**Table of shear modulus, elastic constant C33 and minimum optical phonon frequency for crystals that contain cobalt**

The table below lists the shear modulus, elastic constant C33 and minimum optical phonon frequency of 12 crystals that contain cobalt, all calculated with PET-OMat-S in UPET 0.3.1.

```
crystal	shear modulus (GPa)	C33 (GPa)	min. optical phonon at Γ (cm⁻¹)
AlCo2Cu2 (I4/mmm)	54.6	160.85	163.19
Li2FeCoAs2 (P-4m2)	36.4	95.14	141.97
NbAl2Co (I-4m2)	40.4	172.08	134.32
TiCoNiSi6 (P3m1)	64.4	246.89	112.96
Li3CoF6 (R-3)	22.1	73.23	112.48
Zr2Co2BiSb (R3m)	74.7	204.33	111.36
Al2Co2Cu (R-3m)	55.3	266.19	94.07
Co2IrSi6 (P-3m1)	53.5	224.11	83.72
Co3Pt2Re3 (P-6m2)	115.5	425.10	78.28
CoRu4 (P-3m1)	156.0	515.96	49.89
Co6GeSnC2 (P4/mmm)	49.8	322.24	-68.71
AlInCo2Cu2 (P-6m2)	37.5	244.85	-76.21
```

In general, the elastic constant C33 is higher where the shear modulus is higher, with some exceptions. Not every pair follows this rule. With 74.7 GPa against 49.8 GPa, Zr2Co2BiSb has a higher shear modulus than Co6GeSnC2, but its elastic constant C33 is lower: 204.33 GPa compared with 322.24 GPa. Of all the entries, Li3CoF6 shows the lowest shear modulus and CoRu4 the highest, with values of 22.1 GPa and 156.0 GPa respectively. In the table of phonon frequencies, a negative value stands for an imaginary frequency. An imaginary frequency means that the structure is not stable in this form.